Here we compare 8 crystals that contain cobalt. For each one the table gives the degree of spin polarisation near the Fermi level, Drude plasma energy, maximum atomic spin moment and Fermi velocity. The values come from PBE calculations in VASP 6.6.1.

```
crystal   structure  degree of spin polarisation (%)  Drude plasma energy (eV)  max. spin moment of an atom (μB)  mean Fermi velocity (×10⁵ m/s)
TiAlCoAg       P4mm                               26                       4.1                               0.5                           2.868
CoCu          P-3m1                               43                       6.4                               1.6                           4.726
Mn2CoNi      P4/mmm                               46                       4.4                               3.3                           2.656
Co2Cu     CdI2 type                               55                       6.3                               1.6                           3.869
FeCo2        I4/mmm                               55                       6.2                               2.6                           3.749
FeCo2Ni        P3m1                               59                       5.6                               2.5                           3.095
CoPdPt         P3m1                               66                       6.6                               2.0                           3.668
AlCoCuIr      F-43m                               66                       4.8                               1.0                           2.620
```

At the top of the Drude plasma energy scale stands CoPdPt, with 6.6 eV. At the bottom stands TiAlCoAg, with 4.1 eV. As a rule, a higher Drude plasma energy comes with a higher Fermi velocity. The rule is a tendency, not a law. Co2Cu has a Drude plasma energy of 6.3 eV and a Fermi velocity of 3.869 ×10⁵ m/s. CoPdPt has a higher Drude plasma energy, 6.6 eV. Its Fermi velocity, 3.668 ×10⁵ m/s, is nonetheless lower. This pair goes against the trend. AlCoCuIr and TiAlCoAg also break the trend. AlCoCuIr has the higher Drude plasma energy, 4.8 eV against 4.1 eV. Yet its Fermi velocity is lower than that of TiAlCoAg, 2.620 ×10⁵ m/s against 2.868 ×10⁵ m/s.